# Data set: crystals of space group I-4 and their heat capacity at 300 K, minimum direct gap and entropy at 298 K

Each row of the table is one of 14 crystals of space group I-4. The columns give heat capacity at 300 K, minimum direct gap and entropy at 298 K, calculated with PBEsol and the program VASP.

\begin{tabular}{lrrr}
\hline
crystal & isobaric heat capacity at 300 K (J/(K·mol of atoms)) & minimum direct gap (eV) & entropy at 298 K (J/(K·mol of atoms)) \\
\hline
In2HgTe4 & 24.51 & 0.47 & 49 \\
In2HgSe4 & 24.16 & 0.51 & 44 \\
ZnIn2Se4 & 23.99 & 0.92 & 40 \\
AlGaAg2Te4 & 23.96 & 0.65 & 43 \\
LiIn2AgTe4 & 23.95 & 0.81 & 44 \\
Sc2CdSe4 & 23.65 & 2.35 & 41 \\
ZnAl2Te4 & 23.53 & 1.66 & 39 \\
In2CdS4 & 23.01 & 1.46 & 34 \\
ZnAl2Se4 & 22.91 & 2.19 & 33 \\
Al2HgS4 & 21.75 & 2.16 & 29 \\
ZrHfGe2O8 & 18.13 & 4.14 & 16 \\
CdSO4 & 16.93 & 4.11 & 25 \\
AlPO4 & 15.48 & 5.74 & 16 \\
BPO4 & 13.30 & 7.49 & 11 \\
\hline
\end{tabular}

Look at the column for the minimum direct gap. Its largest entry, 7.49 eV, is that of BPO4. Its smallest entry, 0.47 eV, is that of In2HgTe4. A tendency appears when we sort by the heat capacity at 300 K. As the heat capacity at 300 K becomes higher, the minimum direct gap mostly becomes smaller.

An example against the trend is Sc2CdSe4 compared with In2CdS4. With 23.65 J/(K·mol of atoms) against 23.01 J/(K·mol of atoms), Sc2CdSe4 has the higher heat capacity at 300 K. Its minimum direct gap, however, is larger: 2.35 eV against 1.46 eV. Consider only the 4 crystals that contain oxygen. Their mean minimum direct gap comes to 5.37 eV. The remaining crystals give a mean of 1.32 eV.